Maximum shift of a host atom, density of states near the Fermi level and outward shift of the neighbours of selenium vacancies

The table below lists maximum shift of a host atom, density of states near the Fermi level and outward shift of the neighbours for 7 selenium vacancies. All values were calculated with PBEsol in the unnamed plane-wave code.

| crystal | crystal structure | defect | max. shift of a host atom (Å) | DOS within 0.4 eV of the Fermi level (states/eV per atom) | mean outward shift of neighbours (Å) |
|---|---|---|---|---|---|
| TaNb3Se8 | P2/m | Se vacancy (site 3 of 4), cell of 23 atoms | 0.3 | 0.69 | 0.2 |
| ZrVSe4 | Pc | Se vacancy (site 1 of 4), cell of 23 atoms | 0.2 | 0.38 | 0.1 |
| Cu3SbSe4 | Pmn2_1 | Se vacancy (site 2 of 3), cell of 31 atoms | 0.5 | 0.39 | 0.3 |
| ThSbSe | P4/nmm | Se vacancy, cell of 23 atoms | 0.1 | 0.65 | 0.0 |
| LiAlNi4Se8 | F-43m | Se vacancy (next to 1 Al and 3 Ni), cell of 27 atoms | 1.7 | 0.62 | 0.6 |
| TiSe | NiAs type | Se vacancy, cell of 35 atoms | 0.0 | 0.73 | 0.0 |
| TaSn2SeS5 | – | Se vacancy, sheet, cell of 35 atoms | 0.4 | 0.17 | 0.2 |

As a general tendency, the outward shift of the neighbours is larger in crystals whose maximum shift of a host atom is larger.